We calculate the bulk modulus, elastic constant C11 and Debye temperature of 16 crystals of two elements with SevenNet-0 in SevenNet and collect the values in the table below.

| crystal | structure | bulk modulus (GPa) | C11 (GPa) | elastic Debye temperature (K) |
|---|---|---|---|---|
| NaBi | P4/mmm | 22.7 | 54.64 | 118 |
| La3Au4 | R-3 | 66.9 | 89.26 | 133 |
| LiHf5 | P-62m | 93.0 | 109.16 | 138 |
| Si9C | I-4 | 92.0 | 137.68 | 510 |
| Nb2Mn | P-3m1 | 151.1 | 173.61 | 244 |
| SmS | rock salt | 82.0 | 175.25 | 233 |
| Zn3W | Cu3Au type | 141.2 | 175.32 | 250 |
| Zn3O4 | Fd-3m | 147.4 | 175.54 | 348 |
| Mn5Al2 | R-3m | 121.6 | 194.17 | 418 |
| Al2Co | CdI2 type | 173.2 | 213.27 | 359 |
| FePt | P4/mmm | 182.4 | 219.66 | 274 |
| Co5Pd | R32 | 177.6 | 230.55 | 333 |
| GeO2 | rutile | 195.8 | 256.74 | 681 |
| TiO2 | I4_1/amd | 177.3 | 295.38 | 533 |
| NbC | WC type | 244.8 | 367.29 | 569 |
| MnCo3 | P-6m2 | 208.7 | 412.11 | 487 |

In most pairs of crystals, the one with the higher elastic constant C11 also has the higher bulk modulus. Compare Mn5Al2 with Nb2Mn: Mn5Al2 has the higher elastic constant C11 (194.17 GPa versus 173.61 GPa) but the lower bulk modulus (121.6 GPa versus 151.1 GPa). The tendency fails again for SmS against LiHf5. With 175.25 GPa, SmS has a higher elastic constant C11 than LiHf5 with 109.16 GPa, while its bulk modulus, 82.0 GPa, is lower than the 93.0 GPa of LiHf5.